Computed formation energy and lattice parameter a for crystals of space group I-4m2 that contain nitrogen

The values in the table below are the formation energy and lattice parameter a of 8 crystals of space group I-4m2 that contain nitrogen, calculated with PET-OMat-S+D3(BJ) using UPET. The mean atomic mass follows from the formula of each crystal and is not one of the calculated results. These calculations do not settle whether each of these crystals can be made, and some of them exist only on paper.

| crystal | formation energy (eV/atom) | a (Å) | mean atomic mass (u) |
|---|---|---|---|
| YSc2InN4 | -1.4637 | 4.6405 | 44 |
| YSc2GaN4 | -1.4710 | 4.5793 | 38 |
| YSc2AlN4 | -1.6929 | 4.5499 | 33 |
| Al2InAs2N | -0.3528 | 3.8049 | 55 |
| Ga3As2N | -0.1642 | 3.7535 | 62 |
| AlGa2As2N | -0.2037 | 3.7437 | 55 |
| Al2GaP2N | -0.6267 | 3.6231 | 33 |
| GaIn2N3 | -0.1943 | 3.4138 | 57 |

The formation energy and the lattice parameter a broadly run against each other here, so that a higher formation energy usually comes with a smaller lattice parameter a. YSc2InN4 and YSc2AlN4 go against the trend. With a formation energy of -1.4637 eV/atom, YSc2InN4 lies above YSc2AlN4 at -1.6929 eV/atom, while its lattice parameter a is larger, at 4.6405 Å against 4.5499 Å.